### A table of work function and density of states near the Fermi level for films that contain silicon

Here are 13 films that contain silicon, each with its work function and density of states near the Fermi level as calculated with rev-vdW-DF2 in VASP 6.6.1. The geometries used here had been relaxed with PBEsol first.

| crystal | crystal structure | film | work function (eV) | DOS within 0.2 eV of the Fermi level (states/eV per atom) |
|---|---|---|---|---|
| Ni2SiGe(110) | Pmc2_1 | 8.7 Å | 4.8 | 0.4 |
| SiSn3(110) | I-42d | 11.2 Å | 4.4 | 0.4 |
| PdPtSiGe(100) | Pmn2_1 | 7.1 Å | 4.9 | 0.4 |
| NbW2Si6(001) | Fmmm | 20.5 Å | 4.6 | 0.4 |
| IrRuSi2(110) | – | 15 Å, Ru at the surface | 5.0 | 0.5 |
| Co2NiSi6(11-20) | P-3m1 | 3.8 Å | 4.9 | 0.5 |
| HfSi2(100) | Cmcm | 9.1 Å | 4.8 | 0.5 |
| Pd2Ir7Ru5Si14(110) | – | 15 Å, Pd at the surface | 5.0 | 0.6 |
| HfSi(100) | Pnma | 10.2 Å | 3.2 | 0.6 |
| CoSi2(110) | fluorite | 3.8 Å | 5.0 | 0.6 |
| ZrTiSi2(100) | Pmn2_1 | 7.4 Å | 4.0 | 0.6 |
| CoNiSi2(010) | Pmc2_1 | 5.7 Å | 4.6 | 0.7 |
| ZrCo2Si2(100) | I4/mmm | 9.3 Å | 4.7 | 0.9 |

Knowing the density of states near the Fermi level of a crystal in this table says little about its work function.